Computed Fermi velocity, degree of spin polarisation near the Fermi level and maximum atomic spin moment of crystals of two elements

Each row of the table is one of 9 crystals of two elements. The columns hold Fermi velocity, degree of spin polarisation near the Fermi level and maximum atomic spin moment, and these were computed in the unnamed code with r2SCAN. These results rest on structures relaxed with PBE, which is another method than the one used here.

```
crystal	structure	mean Fermi velocity (×10⁵ m/s)	degree of spin polarisation (%)	max. spin moment of an atom (μB)
FePt	P4/mmm	5.5	55	3.3
CoAg	R-3m	5.5	51	2.1
MnRu3	Cmmm	4.9	10	3.4
MnPt3	Cu3Au type	4.7	20	4.1
CoPt	P4/mmm	4.5	63	2.2
MnCo3	Cmmm	3.7	55	3.1
GaFe3	Cu3Au type	3.6	36	2.6
FeCo	R-3m	3.5	67	2.9
FeO	NiAs type	1.5	100	3.5
```

MnPt3 has the largest maximum atomic spin moment in the table, 4.1 μB. At the other end, CoAg has the smallest maximum atomic spin moment, 2.1 μB. The maximum atomic spin moment and the degree of spin polarisation near the Fermi level show no clear relation in this table. Averaged over the 4 crystals that contain cobalt, the maximum atomic spin moment is 2.6 μB. Averaged over all other crystals, it is 3.4 μB.